## Table of substitution energy and maximum gap near the Fermi level for indium-doped crystals

We have now calculated the substitution energy and maximum gap near the Fermi level for 9 indium-doped crystals, using LDA in CP2K, and the results are collected in the table.

| crystal | crystal structure | defect | substitution energy (eV) | max. gap near the Fermi level (eV) |
|---|---|---|---|---|
| ZnCu2GeS4 | I-42m | In-doped, cell of 40 atoms | 1.43 | 0.250 |
| Al2CdS4 | spinel | In-doped, cell of 28 atoms | 1.54 | 2.018 |
| Si3Ge3N8 | C2 | In-doped, cell of 28 atoms | 2.89 | 2.943 |
| Si2GeO6 | C2 | In-doped, cell of 36 atoms | 3.91 | 4.356 |
| TiO2 | P4_2/mnm | In-doped, +1.2% biaxial strain in the (001) plane, cell of 24 atoms | 6.63 | 1.884 |
| GaAgTe2 | I-42d | In-doped, cell of 32 atoms | 0.05 | 0.218 |
| MgSnAsP | I2_12_12_1 | In-doped, cell of 32 atoms | 0.61 | 0.937 |
| MgCdS2 | R-3m | In-doped, cell of 28 atoms | 0.24 | 0.946 |
| CdH2O2 | P-3m1 | In-doped, +1% biaxial strain in the (0001) plane, cell of 30 atoms | −0.30 | 1.014 |

As a rough rule here, the higher the substitution energy, the larger the maximum gap near the Fermi level. The trend does not hold for In-doped ZnCu2GeS4 compared with In-doped CdH2O2. With 1.43 eV against −0.30 eV, In-doped ZnCu2GeS4 has the higher substitution energy, but its maximum gap near the Fermi level of 0.250 eV is smaller than that of In-doped CdH2O2, which is 1.014 eV.